Every value in the table below is a calculated one: VASP 6.6.1 was used with PBEsol to obtain the birefringence and bulk modulus of 11 crystals of space group I-4m2 that contain oxygen.

\begin{tabular}{lrr}
\hline
crystal & birefringence, extraordinary less ordinary index & bulk modulus (GPa) \\
\hline
ScTaO4 & -0.086 & 177 \\
HfGeO4 & 0.012 & 188 \\
ZrHfSi2O8 & 0.057 & 228 \\
ScTaSi2O8 & 0.062 & 232 \\
TiSiO4 & 0.067 & 218 \\
HfSiGeSnO8 & 0.083 & 211 \\
LaNbSi2O8 & 0.086 & 186 \\
Sc2AsPO8 & 0.157 & 160 \\
Y2VPO8 & 0.179 & 141 \\
LuYV2O8 & 0.203 & 143 \\
LaLuV2O8 & 0.210 & 128 \\
\hline
\end{tabular}

The bulk modulus is highest for ScTaSi2O8 (232 GPa) and lowest for LaLuV2O8 (128 GPa). A higher birefringence and a lower bulk modulus tend to go together in these crystals, even if not every crystal fits the pattern.

Not every pair follows this pattern. Compare TiSiO4 and ScTaO4: TiSiO4 has the higher birefringence, 0.067 to -0.086, and still its bulk modulus, 218 GPa, is higher than the 177 GPa of ScTaO4. If we separate out the 3 crystals that contain vanadium, their bulk modulus averages 137 GPa, against 200 GPa for the others.